### Barium-doped crystals: calculated change in volume per atom, distance to the site's neighbours and substitution energy

We calculated the change in volume per atom, distance to the site's neighbours and substitution energy for 11 barium-doped crystals and collected the results in the table below. The method was SevenNet-l3i5, and the program was SevenNet 0.13.0.

```
crystal	crystal structure	defect	change in volume (%)	mean distance to neighbours (Å)	substitution energy (eV)
CsRbCl2	P4/mmm	Ba-doped, +2% biaxial strain in the (001) plane, cell of 32 atoms	0.2	3.3319	-2.001
SrGa2Te4	Cccm	Ba-doped, cell of 28 atoms	1.7	3.6099	-0.342
Sr2TiTaO6	P4/mmm	Ba-doped, cell of 40 atoms	0.8	2.8844	0.170
SrZrB4C4	P4/m	Ba-doped, cell of 40 atoms	2.2	2.9620	1.053
KLaTi2O6	P4/mmm	Ba-doped, cell of 40 atoms	1.3	2.8009	3.572
NaLiAl2O4	C2/m	Ba-doped, cell of 32 atoms	16.5	2.6047	3.628
LaYAl2O6	R32	Ba-doped, cell of 40 atoms	1.4	2.5663	4.415
YBiO4	I4_1/amd	Ba-doped, cell of 24 atoms	7.2	2.6539	4.627
Ta	bcc	Ba-doped, cell of 32 atoms	1.8	3.0027	5.274
Hf3N4	I-43d	Ba-doped, cell of 28 atoms	12.7	2.7101	6.364
TiN	rock salt	Ba-doped, cell of 54 atoms	3.5	2.3949	8.470
```

As a rule, a higher substitution energy went along with a smaller distance to the site's neighbours in this table. The rule was a tendency, and it had exceptions. Not all crystals followed this. Compared with Ba-doped KLaTi2O6, Ba-doped Ta had a higher substitution energy, 5.274 eV against 3.572 eV, and still a larger distance to the site's neighbours, 3.0027 Å against 2.8009 Å. All defects were treated as neutral, and their energies were given for atoms exchanged with the pure elements.